## Table of densities of states near the Fermi level for crystals of two elements

For 8 crystals of two elements I computed the densities of states near the Fermi level using WC as implemented in GPAW. The values are collected below. The crystal structures were relaxed beforehand with r2SCAN, not with the method used here. The column with mean atomic mass is taken from the formula, not from any calculation.

| crystal | mean atomic mass (u) | DOS within 0.2 eV of the Fermi level (states/eV per atom) |
|---|---|---|
| VS (Pnma) | 42 | 0.9 |
| Bi2Se3 (R-3m) | 131 | 0.3 |
| Ti6O (P-31m) | 43 | 0.8 |
| VRu3 (P6_3/mmc) | 89 | 1.4 |
| Ge5C (P3m1) | 63 | 0.1 |
| GeC (P3m1) | 42 | 0.2 |
| TiSi (Pnma) | 38 | 0.3 |
| Pt2Mo (Immm) | 162 | 0.6 |

The density of states near the Fermi level and the mean atomic mass appear unrelated here. The density of states near the Fermi level ranges from 0.1 states/eV per atom for Ge5C to 1.4 states/eV per atom for VRu3.